**Values of maximum zone-centre phonon frequency without LO shift and elastic constant C11 in a set of crystals of space group Fm-3m**

All entries in the table come from SevenNet-0 calculations in SevenNet 0.13.0 and give the maximum zone-centre phonon frequency without LO shift and elastic constant C11 of 13 crystals of space group Fm-3m. Such calculations leave open whether all of these crystals can be made. Several are so far only on paper.

| crystal | max. phonon at Γ, no LO shift (cm⁻¹) | C11 (GPa) |
|---|---|---|
| BaSrZr2O6 | 804 | 298 |
| BaCaZr2O6 | 817 | 303 |
| HfNbCl6 | 356 | 93 |
| Sr2CuTeO6 | 650 | 127 |
| KSbF6 | 617 | 12 |
| HfTiIr6 | 150 | 351 |
| Cs2LiLaF6 | 427 | 36 |
| Ba2NaRuO6 | 688 | 124 |
| Ba2TlReO6 | 722 | 124 |
| Ca6TiO8 | 548 | 180 |
| Cs2AgAsCl6 | 253 | 21 |
| NiW3 | 147 | 304 |
| K2TeBrF6 | 415 | 38 |

The table shows no clear relation between maximum zone-centre phonon frequency without LO shift and elastic constant C11. Values of elastic constant C11 range from 12 GPa for KSbF6 to 351 GPa for HfTiIr6.